The table lists 10 crystals that contain gallium with their mean nearest-neighbour distance, formation energy and shear modulus. I calculated all values with PET-MAD-S 1.6+D3(BJ) in UPET 0.3.1.

```
crystal,structure,mean nearest-neighbour distance (Å),formation energy (eV/atom),shear modulus (GPa)
Sc4AlGaN6,Pmmn,2.131,-1.78,155.9
Al6Ga2P7N,Cm,2.217,-0.66,54.0
Li2GaInS4,I-42m,2.332,-1.24,22.1
AlGaIn2Sb4,Cm,2.689,-0.20,23.7
Ga12Te9Se2S,P31m,2.517,-0.48,17.6
Y3Sc2GaN6,Cm,2.152,-1.76,109.9
GaInAs2,R3m,2.490,-0.38,31.4
Sc2GaN3,P-3m1,2.179,-1.62,130.6
Ga3SbAsP,Imm2,2.449,-0.35,40.3
Al3GaP2N2,Cmc2_1,2.030,-0.85,73.4
```

I find the highest shear modulus for Sc4AlGaN6 (155.9 GPa) and the lowest for Ga12Te9Se2S (17.6 GPa). As a rule, the shear modulus is lower where the mean nearest-neighbour distance is larger, with some exceptions. I note an exception in GaInAs2 and Li2GaInS4. The mean nearest-neighbour distance is 2.490 Å for GaInAs2 and 2.332 Å for Li2GaInS4, and the shear modulus is 31.4 GPa and 22.1 GPa, so the shear modulus of GaInAs2 is higher. I cannot tell from these calculations whether all the crystals listed can be made. Some of them exist only on paper.